The table that follows reports the lattice parameter b and lattice parameter a of 7 crystals of space group Pmmm that contain copper, each calculated with EAM in LAMMPS 22 Jul 2025.

| crystal | b (Å) | a (Å) |
|---|---|---|
| CoNiCu2 | 3.5966 | 2.52 |
| CoCu3 | 3.6068 | 2.54 |
| CoCu2Pt | 3.6413 | 2.55 |
| Cu3Pd | 3.6071 | 2.65 |
| Al5Cu | 4.0046 | 2.81 |
| Al7Cu | 4.0170 | 2.82 |
| FeCuPt2 | 3.7485 | 3.65 |

In general, the lattice parameter a is larger where the lattice parameter b is larger, although the trend is not strict. The trend does not hold for CoCu2Pt and Cu3Pd. Although the lattice parameter b of CoCu2Pt, 3.6413 Å, is larger than that of Cu3Pd, 3.6071 Å, its lattice parameter a is smaller, at 2.55 Å against 2.65 Å.